Data set: surface energy and electron affinity of films with (010) faces

Each row holds one of 9 films with (010) faces, with its surface energy and electron affinity as calculated by PBE in the unnamed code.

| crystal | crystal structure | film | surface energy (J/m²) | electron affinity (eV) |
|---|---|---|---|---|
| CoP2(010) | P2_1/c | 5.5 Å | 1.49 | 4.822 |
| Ta2AsP(010) | Imm2 | 3.4 Å | 1.75 | 4.739 |
| In4As2PN(010) | Cm | 10.3 Å | 0.42 | 4.509 |
| Al2Ga2AsP3(010) | Cm | 9.8 Å | 0.77 | 4.434 |
| Al3InSb2P2(010) | Cm | 10.6 Å | 0.55 | 4.285 |
| Pt3Te4Se2(010) | Cm | 4.0 Å | 0.34 | 4.281 |
| Al2Ga3SbAs4(010) | Imm2 | 8.3 Å | 0.56 | 3.976 |
| Mg2ZnSi3N6(010) | Cm | 4.6 Å | 1.30 | 3.906 |
| Si2N2O(010) | Cmc2_1 | 8.3 Å | 2.00 | 3.565 |

At 4.822 eV, the electron affinity of CoP2(010) is the largest in the table. Si2N2O(010) sits at the other end with 3.565 eV. The surface energy and the electron affinity show no clear relation in this table. The 5 crystals that contain phosphorus have a mean electron affinity of 4.558 eV. The others average 3.932 eV.